The table lists 6 crystals that contain cobalt with their Young's modulus, formation energy and elastic constant C12, calculated with PET-OMat-S in UPET.

<table>
<tr><th>crystal</th><th>structure</th><th>Young's modulus (GPa)</th><th>formation energy (eV/atom)</th><th>C12 (GPa)</th></tr>
<tr><td>In2Co2Au</td><td>P3m1</td><td>102</td><td>0.0902</td><td>83.55</td></tr>
<tr><td>NbAlCoNi</td><td>P4mm</td><td>216</td><td>-0.3970</td><td>124.80</td></tr>
<tr><td>TiTa3Co8</td><td>P3m1</td><td>244</td><td>-0.2477</td><td>134.48</td></tr>
<tr><td>Co3Ni2Ir</td><td>P-3m1</td><td>280</td><td>0.0657</td><td>157.38</td></tr>
<tr><td>Al2CoIr</td><td>Heusler</td><td>232</td><td>-0.7909</td><td>162.73</td></tr>
<tr><td>CoRu3Mo3</td><td>R3m</td><td>246</td><td>0.1711</td><td>202.02</td></tr>
</table>

Among these crystals, In2Co2Au has the lowest elastic constant C12, 83.55 GPa, while that of CoRu3Mo3 is highest, 202.02 GPa. The Young's modulus and the elastic constant C12 tend to rise together: a higher Young's modulus usually means a higher elastic constant C12. For TiTa3Co8 and Al2CoIr, the Young's modulus is 244 GPa and 232 GPa, and the elastic constant C12 is 134.48 GPa and 162.73 GPa. Here the crystal with the higher Young's modulus has the lower elastic constant C12, against the tendency. Although the Young's modulus of TiTa3Co8 (244 GPa) is close to that of CoRu3Mo3 (246 GPa), their elastic constants C12 differ clearly: 134.48 GPa against 202.02 GPa.